# Maximum atomic spin moment and mean nearest-neighbour distance for crystals of space group I4_1/amd

Using SIESTA with PBEsol, we calculated the maximum atomic spin moment and mean nearest-neighbour distance of 7 crystals of space group I4_1/amd, and the results are collected in the table. Unlike the other columns, the mean atomic mass comes directly from the formula, not from calculation.

```
crystal,max. spin moment of an atom (μB),mean nearest-neighbour distance (Å),mean atomic mass (u)
VO2,1.03,1.90,28
Fe2PO5,3.74,1.73,28
MnO2,2.70,1.87,29
MnFeO2,4.18,2.14,36
MnCoO2,3.92,2.08,36
MnZnO2,4.50,2.13,38
Fe2PSe5,2.76,2.40,67
```

Values of mean nearest-neighbour distance range from 1.73 Å for Fe2PO5 up to 2.40 Å for Fe2PSe5. In general, a higher mean atomic mass goes with a larger mean nearest-neighbour distance in this table. For MnO2 (mean atomic mass 29 u, mean nearest-neighbour distance 1.87 Å) and VO2 (mean atomic mass 28 u, mean nearest-neighbour distance 1.90 Å), the tendency fails: the higher mean atomic mass belongs to MnO2, yet its mean nearest-neighbour distance is smaller.